The maximum atomic spin moment and band gap of 8 crystals that contain manganese are given in the table. All of them were obtained from calculations with HSE06 in the unnamed plane-wave code.

```
crystal	max. spin moment of an atom (μB)	band gap (eV)
MnO (P4_2/mmc)	4.292	0.00
MnNiF6 (R-3)	2.701	3.77
Mn2N (P-31m)	4.164	0.00
MnCdTe2 (P-4m2)	4.670	1.60
Sr2MnO3 (Immm)	3.307	0.00
MnZnF6 (Fm-3m)	2.641	4.55
SrMnWO6 (P312)	2.755	3.85
BaMnF6 (Fm-3m)	2.655	5.68
```

There is a tendency for a larger band gap to go with a smaller maximum atomic spin moment. It is a tendency, not a strict rule. An example that does not fit is MnCdTe2, whose band gap of 1.60 eV is larger than the 0.00 eV of Mn2N, while its maximum atomic spin moment, at 4.670 μB, is larger than the 4.164 μB of Mn2N. Of the crystals in the table, MnCdTe2 has the largest maximum atomic spin moment (4.670 μB) and MnZnF6 the smallest maximum atomic spin moment (2.641 μB). Averaged over the 3 crystals that contain fluorine, the maximum atomic spin moment is 2.666 μB. For the remaining crystals the mean is 3.838 μB.